This table holds calculated gap between filled and empty levels, defect formation energy and maximum atomic spin moment for 7 point defects in crystals that contain selenium. The method was rev-vdW-DF2, and the program VASP.

```
crystal,crystal structure,defect,gap between filled and empty levels (eV),defect formation energy (eV),max. spin moment of an atom (μB)
W3Se2S4,Cm,"W-on-Se antisite (site 2 of 2), cell of 27 atoms",0.1,5.68,1.3
MoSeS,P-6m2,"Mo-on-S antisite, +2% biaxial strain in the (0001) plane, cell of 24 atoms",0.1,5.25,1.7
WMoTe2Se2,P3m1,"Mo-on-Te antisite (next to 3 Mo), cell of 24 atoms",0.0,4.26,1.2
W3MoTeSe7,P3m1,"Mo-on-Se antisite (site 5 of 7), cell of 36 atoms",0.0,4.86,1.4
WMo3Se4S4,Pm,"Mo-on-Se antisite (site 2 of 4), cell of 24 atoms",0.0,4.82,1.6
Mo2TeSeS2,P3m1,"Mo-on-Se antisite (site 2 of 2), cell of 36 atoms",0.0,4.55,1.5
WMo3Se8,P-6m2,"Mo-on-Se antisite (site 1 of 4), cell of 36 atoms",0.0,4.85,1.3
```

Of all entries, the W-on-Se antisite in W3Se2S4 has the highest defect formation energy (5.68 eV) and the Mo-on-Te antisite in WMoTe2Se2 the lowest (4.26 eV). The data show that a higher defect formation energy is usually found alongside a larger gap between filled and empty levels. A mean defect formation energy of 4.56 eV is found for the 3 crystals that contain tellurium, and one of 5.15 eV for the others.

Defect energies are for neutral defects, with atoms exchanged against the pure elements.